# Minimum direct gap and effective electron mass of crystals that contain oxygen

Calculations with LDA, run in CP2K 2026.2, gave the minimum direct gap and effective electron mass of 13 crystals that contain oxygen, which are listed in the table. The crystal structures had been relaxed beforehand with r2SCAN. Unlike the other columns, the mean atomic mass did not come from the calculations. It followed directly from the formula.

```
crystal               minimum direct gap (eV)  electron mass (mₑ)  mean atomic mass (u)
MgCdO2 (P4/nmm)                         1.433                0.21                  42.2
TiSnPb2O6 (I4mm)                        2.484                0.31                  67.7
Mg4Zn3O7 (R-3m)                         2.279                0.31                  29.0
CaZnO2 (R-3m)                           2.138                0.32                  34.4
Al4CO4 (Cmc2_1)                         4.050                0.40                  20.4
Mg4ScAlO7 (P6_3/mmc)                    3.347                0.42                  21.6
ScAl2GaO6 (R3)                          4.398                0.45                  26.5
LaTiNO2 (Pmma)                          0.658                0.48                  46.6
AlIn3Cu4O8 (P2/m)                       0.447                0.49                  47.1
LaPb2BiO6 (R-3)                         1.552                0.50                  85.8
K2ZrO3 (Pnma)                           3.625                0.52                  36.2
GaBO3 (R-3c)                            4.066                0.63                  25.7
La2Ti2O7 (Cmc2_1)                       2.902                1.47                  44.1
```

The largest effective electron mass in the table was found for La2Ti2O7 (1.47 mₑ), the smallest effective electron mass for MgCdO2 (0.21 mₑ). The effective electron mass did not follow the minimum direct gap in any clear way across these crystals. A mean effective electron mass of 0.82 mₑ was found for the 3 crystals that contain lanthanum, and one of 0.41 mₑ for all others. It should be kept in mind that calculations of this kind do not establish that every crystal here can be made. Some are known only on paper.